Calculated volume per atom, formation energy and minimum optical phonon frequency for crystals of two elements

For 11 crystals of two elements, the volume per atom, formation energy and minimum optical phonon frequency given below were calculated with PET-OMat-S using UPET.

```
crystal               volume per atom (Å³)  formation energy (eV/atom)  min. optical phonon at Γ (cm⁻¹)
Zn2Ge (antifluorite)                18.456                      0.0791                           110.22
SbAs (P4/mmm)                       25.686                      0.1713                            42.34
Ge5Pb (C2/m)                        26.810                      0.1328                            13.09
Ta2Cu (P4/mmm)                      18.052                      0.6856                            38.56
Mn2Pt (Immm)                        14.358                     −0.1670                           148.15
Pt2Bi3 (P6_3/mmc)                   25.535                     −0.2257                            29.64
Fe7Ru (P-6m2)                       10.792                      0.0821                           134.48
Al3Sn (I4/mmm)                      19.744                      0.1306                            78.77
Fe2Ni3 (C2/m)                       11.133                     −0.0225                           145.03
YP6 (Pm-3m)                         26.324                      0.8400                          −173.53
Pt3N (P6_322)                       13.977                      0.6763                            44.66
```

Crystals with a higher minimum optical phonon frequency mostly have a smaller volume per atom. The tendency does not hold for Zn2Ge and Pt3N. Although Zn2Ge has the higher minimum optical phonon frequency, 110.22 cm⁻¹ compared with 44.66 cm⁻¹, its volume per atom of 18.456 Å³ is larger than the 13.977 Å³ of Pt3N. Of all entries, Ge5Pb has the largest volume per atom (26.810 Å³) and Fe7Ru has the smallest (10.792 Å³). Read the negative entries in the frequency table as imaginary frequencies. They mean the structure is not stable in the form shown.